This entry covers 13 crystals of space group Cmmm. Their formation energy, volume per atom and density were calculated with PBEsol, using VASP. Unlike the other columns, the mean atomic mass follows directly from the formula.

```
crystal     formation energy (eV/atom)  mean atomic mass (u)  volume per atom (Å³)  density (g/cm³)
CuIr                             0.214                 127.9                  13.2            16.06
CoWMoB2                         -0.453                  72.1                  10.1            11.80
Zr2InNiAu                       -0.574                 110.6                  18.4            10.00
AlIn3Au2                        -0.266                 127.6                  21.9             9.68
LaCoNi4                         -0.203                  72.1                  13.7             8.73
ZrHf3Se8                        -0.990                 104.9                  22.4             7.79
CdAuGe8                          0.166                  89.0                  20.5             7.23
La4MgZnO8                       -3.060                  55.2                  13.4             6.83
SrLaCuO4                        -2.351                  50.6                  12.9             6.49
HfSn2Pb3S9                      -0.435                  88.4                  24.8             5.92
Al6Cu2Ru                        -0.211                  43.3                  16.1             4.47
AgPF4                           -1.455                  35.8                  14.7             4.06
AlCuCl4                         -1.116                  38.7                  20.6             3.13
```

- In this table, the mean atomic mass tends to be higher where the density is higher.
- CoWMoB2 and ZrHf3Se8 do not fit the tendency. The density is 11.80 g/cm³ for CoWMoB2 and 7.79 g/cm³ for ZrHf3Se8. The mean atomic mass is 72.1 u for CoWMoB2 and 104.9 u for ZrHf3Se8, so the mean atomic mass of CoWMoB2 is lower.
- More room per atom explains why ZrHf3Se8 is less dense than CoWMoB2. The volume per atom is 22.4 Å³ for ZrHf3Se8 and 10.1 Å³ for CoWMoB2. This difference outweighs the heavier atoms of ZrHf3Se8. Density depends on nothing but these two quantities.
- The density ranges from 3.13 g/cm³ for AlCuCl4 to 16.06 g/cm³ for CuIr.

Some of these crystals exist only on paper. The calculations do not tell which of them can be made.